# Calculated band gaps of crystals of space group C2/c

Table entries give the band gaps for 9 crystals of space group C2/c. These values come from HSE06@PBE calculations carried out in GPAW. Structural relaxation preceded these calculations and was done with PBE. Unlike the other columns, the mean atomic mass comes from the formula alone.

<table>
<tr><th>crystal</th><th>mean atomic mass (u)</th><th>band gap (eV)</th></tr>
<tr><td>Li6Hf2Se7</td><td>63</td><td>2.5</td></tr>
<tr><td>Li6Hf2O7</td><td>34</td><td>5.9</td></tr>
<tr><td>Zn3P2O8</td><td>30</td><td>5.3</td></tr>
<tr><td>Si2Ge</td><td>43</td><td>1.0</td></tr>
<tr><td>Li6Hf2S7</td><td>42</td><td>3.0</td></tr>
<tr><td>Nb2O5</td><td>38</td><td>4.5</td></tr>
<tr><td>LiAuO2</td><td>59</td><td>2.8</td></tr>
<tr><td>NaLiAg2O2</td><td>46</td><td>2.1</td></tr>
<tr><td>Al2SiO5</td><td>20</td><td>7.4</td></tr>
</table>

A higher mean atomic mass usually goes together with a smaller band gap in this table. The tendency does not hold for Li6Hf2Se7 and Si2Ge. Of the two, Li6Hf2Se7 has the higher mean atomic mass, at 63 u compared with 43 u. Its band gap, however, is larger: 2.5 eV compared with 1.0 eV.

A mean band gap of 4.7 eV is found for the 6 crystals that contain oxygen. The rest of the table gives a mean of 2.2 eV. The band gap ranges from 1.0 eV for Si2Ge to 7.4 eV for Al2SiO5. In the sequence Li6Hf2O7 5.9 eV, Li6Hf2S7 3.0 eV, Li6Hf2Se7 2.5 eV, each replacement down the group lowers the band gap.